## Computed surface energy and mean nearest-neighbour distance of films that contain sulfur

This data set lists the surface energy and mean nearest-neighbour distance of 14 films that contain sulfur, all calculated with SevenNet-l3i5 in SevenNet.

| crystal | crystal structure | film | surface energy (J/m²) | mean nearest-neighbour distance (Å) |
|---|---|---|---|---|
| CuAgS(010) | Cmcm | 13.4 Å | 0.29 | 2.30 |
| HfPbS3(010) | Pnma | 5.7 Å | 0.46 | 2.47 |
| CdS(10-10) | wurtzite | 10.7 Å | 0.30 | 2.51 |
| SiS2(110) | I-42d | 6.0 Å | 0.50 | 2.06 |
| PtS(101) | P4_2/mmc | 15.1 Å | 0.65 | 2.31 |
| In2S3(0001) | R-3c | 5.9 Å | 0.21 | 2.47 |
| MnS2(001) | Pa-3 | 8.2 Å | 0.77 | 2.30 |
| Zr3Te2S(10-10) | R32 | 5.5 Å | 0.65 | 2.69 |
| Ag2GeTeS2(010) | Imm2 | 11.9 Å | 0.19 | 2.41 |
| Na3LiS4(11-20) | P-6m2 | 4.3 Å | 0.28 | 2.40 |
| BeS(10-10) | wurtzite | 11.8 Å | 0.54 | 2.07 |
| Cd3TeSeS(100) | Imm2 | 4.4 Å | 0.20 | 2.57 |
| PbS(110) | rock salt | 6.3 Å | 0.53 | 2.90 |
| Zn5TeS4(100) | I-4m2 | 6.0 Å | 0.37 | 2.34 |

There is no clear connection between the mean nearest-neighbour distance and the surface energy among these crystals. The surface energy ranges from 0.19 J/m² for Ag2GeTeS2(010) to 0.77 J/m² for MnS2(001). Although PtS(101) and Zn5TeS4(100) are almost equal in mean nearest-neighbour distance (2.31 Å against 2.34 Å), the surface energy of PtS(101) is 0.65 J/m² and that of Zn5TeS4(100) is 0.37 J/m².